The 7 films with (110) faces that contain molybdenum in the table were treated with PBE in GPAW, and their work function and density of states near the Fermi level are given as calculated.

| crystal | crystal structure | film | work function (eV) | DOS within 0.2 eV of the Fermi level (states/eV per atom) |
|---|---|---|---|---|
| MoAsP(110) | Cmc2_1 | 12.4 Å | 4.9 | 0.51 |
| WMo(110) | CsCl type | 17.9 Å | 4.7 | 0.64 |
| NbMo(110) | CsCl type | 9.1 Å | 4.4 | 0.89 |
| Mo(110) | bcc | 4.5 Å | 4.4 | 1.07 |
| Ti3Mo4(110) | C2/m | 4.2 Å | 4.3 | 1.49 |
| TiNiWMo(110) | F-43m | 4.4 Å | 4.3 | 1.12 |
| WMo3(110) | Cmme | 6.5 Å | 4.2 | 1.08 |

MoAsP(110) has the largest work function in the table, at 4.9 eV, and WMo3(110) the smallest, at 4.2 eV. Ordered by work function, the crystals fall roughly into the reverse order of density of states near the Fermi level. Compared with WMo3(110), Ti3Mo4(110) has a larger work function (4.3 eV against 4.2 eV) but a higher density of states near the Fermi level (1.49 states/eV per atom against 1.08 states/eV per atom), contrary to the trend.